This exercise uses 7 crystals of space group C2. Their effective hole mass and volume per atom come from calculations with PBE in VASP.

```
crystal,hole mass (mₑ),volume per atom (Å³)
Al5In3As2P6,0.2,23.42
Sc4SeS2O3,0.7,16.60
ScInN2,0.7,12.32
Zr3Ge3N8,1.0,13.08
Si2Se3S,1.1,26.39
Ba2Zn3PbO6,2.0,17.05
LuYSi2O7,2.6,12.98
```

The effective hole mass and the volume per atom show no clear relation in this table.